Crystals that contain tellurium compared by density and formation energy

This table gives calculated values of the density and formation energy for 8 crystals that contain tellurium, obtained with PBEsol in SIESTA.

| crystal | structure | density (g/cm³) | formation energy (eV/atom) |
|---|---|---|---|
| MnFeTe2 | P-3m1 | 8.01 | 0.0953 |
| Hg5Te4Se | R3m | 7.90 | -0.1583 |
| GeSnTe2 | Cm | 6.39 | -0.2194 |
| Hg4TeSeS2 | P-4m2 | 7.76 | -0.2437 |
| ZnCd6Hg3Te8Se2 | C2 | 6.55 | -0.2611 |
| WSnTe2S2 | Imm2 | 6.13 | -0.2804 |
| MgCdHg2Te4 | Pmm2 | 6.31 | -0.3510 |
| Cd12Te2Se9S | Cm | 5.54 | -0.5267 |

No crystal in the table exceeds the density of MnFeTe2, which is 8.01 g/cm³, and none falls below that of Cd12Te2Se9S, which is 5.54 g/cm³. There is a general tendency for the density to be higher where the formation energy is higher.

The tendency does not hold for GeSnTe2 and Hg4TeSeS2. The formation energy of GeSnTe2, -0.2194 eV/atom, is higher than that of Hg4TeSeS2, -0.2437 eV/atom, but its density, 6.39 g/cm³, is lower than the 7.76 g/cm³ of Hg4TeSeS2. Of the crystals in the table, 3 contain cadmium. Their mean density is 6.13 g/cm³, against 7.24 g/cm³ for the remaining crystals.

These calculations say nothing about whether each crystal can be made. Some of the crystals exist only on paper.